## Results for fluorine interstitials: defect formation energy and maximum shift of a host atom

For 6 fluorine interstitials, the defect formation energy and maximum shift of a host atom were calculated with VASP 6.6.1 at the PBEsol level. The results are given in the table.

```
crystal    crystal structure                                                                    defect  defect formation energy (eV)  max. shift of a host atom (Å)
In4AsN3                P-43m                                          F interstitial, cell of 33 atoms                         -2.32                           0.08
GaN                 wurtzite  F interstitial, +1% biaxial strain in the (0001) plane, cell of 37 atoms                          1.06                           0.12
Zn6TeSe4S               P3m1                                          F interstitial, cell of 37 atoms                         -1.84                           0.26
BiFeO3                   R3c                                          F interstitial, cell of 31 atoms                         -0.54                           0.54
RbKRhF6                F-43m                                          F interstitial, cell of 37 atoms                          0.53                           0.55
RuSi                   P2_13                                          F interstitial, cell of 33 atoms                          2.03                           0.71
```

Crystals with a higher defect formation energy tend to have a larger maximum shift of a host atom as well. The F interstitial in GaN goes against this: its defect formation energy is higher than that of the F interstitial in BiFeO3 (1.06 eV against -0.54 eV), yet its maximum shift of a host atom is smaller (0.12 Å against 0.54 Å). Among the crystals listed, the maximum shift of a host atom is largest for the F interstitial in RuSi, at 0.71 Å, and smallest for the F interstitial in In4AsN3, at 0.08 Å. Only neutral defects are treated here, and the pure elements serve as the reservoir for exchanged atoms in the energies.